### Results for crystals of space group P4/mmm: Fermi velocities

This table holds calculated Fermi velocities for 6 crystals of space group P4/mmm. The calculations were done in Quantum ESPRESSO at the WC level. We took the crystal structures from an earlier relaxation with r2SCAN. The mean atomic mass column needs no calculation, since it follows from the formula alone.

| crystal | mean atomic mass (u) | mean Fermi velocity (×10⁵ m/s) |
|---|---|---|
| LiZnH2 | 18.58 | 9.23 |
| LiCdH2 | 30.34 | 9.13 |
| ZnPbTeS | 108.06 | 5.32 |
| TaVRu2 | 108.51 | 3.47 |
| Sc2PtIr | 119.30 | 5.90 |
| FeNiPt2 | 126.17 | 3.34 |

There is a tendency for the Fermi velocity to be lower when the mean atomic mass is higher. The tendency does not hold for Sc2PtIr and ZnPbTeS. With 119.30 u against 108.06 u, Sc2PtIr has the higher mean atomic mass, but with 5.90 ×10⁵ m/s against 5.32 ×10⁵ m/s, its Fermi velocity is higher. No crystal in the table exceeds the Fermi velocity of LiZnH2, which is 9.23 ×10⁵ m/s, and none falls below that of FeNiPt2, which is 3.34 ×10⁵ m/s.